Computed values of densities of states near the Fermi level for crystals that contain nickel

This table records the densities of states near the Fermi level calculated for 12 crystals that contain nickel. GPAW was used with PBE throughout. Structural relaxation had been done beforehand with PBEsol. No calculation was needed for the mean atomic mass, which followed from the formula.

```
crystal	mean atomic mass (u)	DOS within 0.2 eV of the Fermi level (states/eV per atom)
Tl4NiPtH4 (P4/mmm)	107.53	0.22
MnFeCo2Ni4 (Pmm2)	57.93	1.03
Ti2NiWSi4 (Pm)	56.33	0.47
NiPt2Re (P4/mmm)	158.77	1.48
NiCuAgSn (Pmn2_1)	87.20	0.42
Ni2B (I4/mcm)	42.73	0.61
NiCu2Pt (C2/m)	95.22	0.60
CoNiSi2 (Pmc2_1)	43.45	0.33
Co2NiSiGe2 (P3m1)	58.32	0.55
FeNiTe2 (P-3m1)	92.43	0.94
Ti2Co2NiSi4 (P3m1)	42.74	0.49
NiMoP2 (P-3m1)	54.15	0.27
```

The calculated density of states near the Fermi level was highest for NiPt2Re (1.48 states/eV per atom) and lowest for Tl4NiPtH4 (0.22 states/eV per atom). Sorting the crystals by mean atomic mass did not bring the densities of states near the Fermi level into any clear order. These calculations did not establish that all of the crystals can be made. Some of them have been described only on paper.